The maximum shift of a host atom, outward shift of the neighbours and defect formation energy listed here for 16 point defects in crystals that contain titanium are calculated values. We obtained them with PET-OMat-S in UPET.

```
crystal      crystal structure                                               defect  max. shift of a host atom (Å)  mean outward shift of neighbours (Å)  defect formation energy (eV)
Ti5Te4                    I4/m   Te-on-Ti antisite (12-fold site), cell of 27 atoms                            0.5                                  0.07                          0.21
TiPbSb2                    R3m                  Ti-on-Pb antisite, cell of 28 atoms                            0.4                                 −0.38                          0.33
TiTa2N3                 I4/mmm  N vacancy (next to 5 Ta and 1 Ti), cell of 29 atoms                            0.3                                 −0.13                          1.19
TiNiCu                    I4mm                  Ti-on-Cu antisite, cell of 27 atoms                            0.2                                  0.04                          1.26
TiSi                      Pnma                         Ti vacancy, cell of 31 atoms                            0.1                                 −0.09                          3.03
Ti4TaNb2Al9               Pmmm    Al-on-Ti antisite (site 2 of 4), cell of 32 atoms                            0.1                                 −0.01                          0.10
HfTiCN                     R3m                         Hf vacancy, cell of 27 atoms                            0.1                                  0.08                          5.19
TiAl3                     Cmmm                  Al-on-Ti antisite, cell of 36 atoms                            0.1                                  0.02                          1.43
TiCrC2                    R-3m                  Ti-on-Cr antisite, cell of 28 atoms                            0.1                                  0.05                         −1.89
Ti                         hcp                         Ti vacancy, cell of 35 atoms                            0.1                                  0.01                          2.08
Ti4CN3                   P-3m1                          C vacancy, cell of 31 atoms                            0.1                                  0.06                          1.88
ZrTi2N3                  P-3m1                  Zr-on-Ti antisite, cell of 24 atoms                            0.1                                  0.05                          0.15
TiPd5Si                 P4/mmm   Ti-on-Pd antisite (12-fold site), cell of 28 atoms                            0.1                                  0.00                          1.14
TiW2CN2                  P-6m2                   W-on-Ti antisite, cell of 24 atoms                            0.0                                 −0.02                          2.67
TiAlC2                    R-3m                  Ti-on-Al antisite, cell of 28 atoms                            0.0                                 −0.01                         −2.82
TiNbAl2Ru4                R-3m                  Ti-on-Nb antisite, cell of 32 atoms                            0.0                                 −0.01                         −0.43
```

Within this set, there is no clear link between outward shift of the neighbours and maximum shift of a host atom. Of the crystals listed, the Hf vacancy in HfTiCN has the largest outward shift of the neighbours (0.08 Å) and the Ti-on-Pb antisite in TiPbSb2 the smallest (−0.38 Å). Only neutral defects are included, and the energies assume atoms are exchanged with the pure elements.